Crystals that contain boron: maximum atomic spin moment and volume per atom

The maximum atomic spin moment and volume per atom given here for 10 crystals that contain boron are computed values. They come from PBE+U calculations carried out with VASP 6.6.1. The mean atomic mass in the table comes from the formula alone. No calculation was needed for it.

<table>
<tr><th>crystal</th><th>structure</th><th>max. spin moment of an atom (μB)</th><th>volume per atom (Å³)</th><th>mean atomic mass (u)</th></tr>
<tr><td>Li3CoB3O7</td><td>P-1</td><td>2.7</td><td>9.8</td><td>16</td></tr>
<tr><td>GdNi12B6</td><td>R-3m</td><td>6.9</td><td>10.1</td><td>49</td></tr>
<tr><td>Mn3B2O6</td><td>Pnnm</td><td>4.6</td><td>10.8</td><td>26</td></tr>
<tr><td>HoB2</td><td>P6/mmm</td><td>4.0</td><td>11.9</td><td>62</td></tr>
<tr><td>Gd2Fe17B2</td><td>C2/m</td><td>7.1</td><td>12.9</td><td>61</td></tr>
<tr><td>BaV2B2O7</td><td>Cmcm</td><td>1.9</td><td>13.2</td><td>31</td></tr>
<tr><td>Gd2Ir5B4</td><td>Pbam</td><td>6.9</td><td>13.5</td><td>120</td></tr>
<tr><td>EuAl2B2O7</td><td>R-3c</td><td>6.7</td><td>14.4</td><td>28</td></tr>
<tr><td>Gd2GaOs2B2</td><td>C2/c</td><td>6.9</td><td>16.4</td><td>112</td></tr>
<tr><td>Eu3Pt7B2</td><td>R-3m</td><td>6.7</td><td>17.6</td><td>154</td></tr>
</table>

In this table, mean atomic mass and volume per atom mostly rise together. A few crystals may depart from this. HoB2 and EuAl2B2O7 run against this trend. HoB2 has the higher mean atomic mass (62 u against 28 u). Yet its volume per atom is smaller, at 11.9 Å³ against 14.4 Å³.